# Distance to the site's neighbours and maximum gap near the Fermi level for a set of point defects in crystals that contain selenium

The table below lists 19 point defects in crystals that contain selenium with their distance to the site's neighbours and maximum gap near the Fermi level, all calculated with PBE+D3(BJ) in GPAW 26.7.0.

| crystal | crystal structure | defect | mean distance to neighbours (Å) | max. gap near the Fermi level (eV) |
|---|---|---|---|---|
| Ga4TeSeS2 | P3m1 | Si-doped, cell of 32 atoms | 2.2890 | 0.2 |
| SnSeS | P3m1 | P-doped, cell of 36 atoms | 2.6109 | 0.2 |
| Sn2SeS3 | P3m1 | As-doped, +1% biaxial strain in the (0001) plane, cell of 24 atoms | 2.7028 | 0.2 |
| W4Se3S5 | P3m1 | Nb-doped, cell of 36 atoms | 2.4969 | 0.3 |
| Se | P3_121 | As-doped, +3% biaxial strain in the (0001) plane, cell of 27 atoms | 2.4630 | 0.3 |
| Mo2TeSe3 | P3m1 | 16.7% Cl | 2.5707 | 0.3 |
| Mo2Se3S | Pmn2_1 | As-doped, cell of 24 atoms | 2.5231 | 0.4 |
| WMoTe2Se2 | P3m1 | As-doped, cell of 24 atoms | 2.5758 | 0.4 |
| Ga3InSe4 | P3m1 | Sn-doped, cell of 48 atoms | 2.6985 | 0.4 |
| ZrHf3Se3S5 | Pm | Cl-doped, cell of 24 atoms | 2.6578 | 0.5 |
| Sn4Se5S3 | Cm | Cl-doped, cell of 24 atoms | 2.7875 | 0.5 |
| WMoSe4 | Pmma | I-doped, cell of 24 atoms | 2.7727 | 0.5 |
| Bi2TeSe2 | R-3m | 14.3% As | 3.0381 | 0.5 |
| WTeSe | P6_3mc | As-doped, cell of 24 atoms | 2.5550 | 0.6 |
| WMo3Se5S3 | P3m1 | 6.67% As | 2.5269 | 0.6 |
| W2SeS3 | P-6m2 | 8.33% Ta | 2.4459 | 0.7 |
| WMo3TeSe7 | Cm | S-doped, cell of 24 atoms | 2.4094 | 0.7 |
| WSeS | P-6m2 | Nb-doped, cell of 24 atoms | 2.4503 | 0.7 |
| Sb2SeSI2 | Pmn2_1 | Cd-doped, cell of 24 atoms | 2.7083 | 1.5 |

For the distance to the site's neighbours, the range runs from 2.2890 Å for Si-doped Ga4TeSeS2 up to 3.0381 Å for Bi2TeSe2 with 14.3% As. The maximum gap near the Fermi level does not follow the distance to the site's neighbours in any obvious way here. With distances to the site's neighbours of 2.6985 Å and 2.7083 Å, Sn-doped Ga3InSe4 and Cd-doped Sb2SeSI2 are almost level, but the maximum gap near the Fermi level separates them clearly: 0.4 eV against 1.5 eV.